This screening covers 9 crystals that contain aluminium. For each crystal, the mean nearest-neighbour distance, Young's modulus and bulk modulus were computed at the PET-MAD-S 1.6 level using UPET 0.3.1.

```
crystal           mean nearest-neighbour distance (Å)  Young's modulus (GPa)  bulk modulus (GPa)
AlGa2N3 (Immm)                                   2.06                 417.03               263.3
Sr4AlSbO8 (C2/m)                                 2.10                 190.27               123.2
YScAlInN4 (Pm)                                   2.23                 281.00               193.1
Al2InBAs4 (Pm)                                   2.30                 112.35                73.5
Al5Sb2P3 (Cm)                                    2.44                  95.26                65.8
Al2In3Sb4As (Cm)                                 2.65                  61.48                48.1
GaAlSb2 (P3m1)                                   2.67                  73.57                50.6
ZrAlPd (Imma)                                    2.74                 210.03               139.6
NaScAl4 (Pm)                                     2.84                  63.48                61.7
```

The mean nearest-neighbour distance of NaScAl4 is the largest in this set, at 2.84 Å. At the other end, AlGa2N3 has a mean nearest-neighbour distance of 2.06 Å. Young's modulus and mean nearest-neighbour distance tend to move in opposite directions. Where the Young's modulus is higher, the mean nearest-neighbour distance is usually smaller. An example against the trend is ZrAlPd. Its Young's modulus of 210.03 GPa exceeds the 95.26 GPa of Al5Sb2P3. Its mean nearest-neighbour distance of 2.74 Å is nonetheless larger than that of Al5Sb2P3, which is 2.44 Å.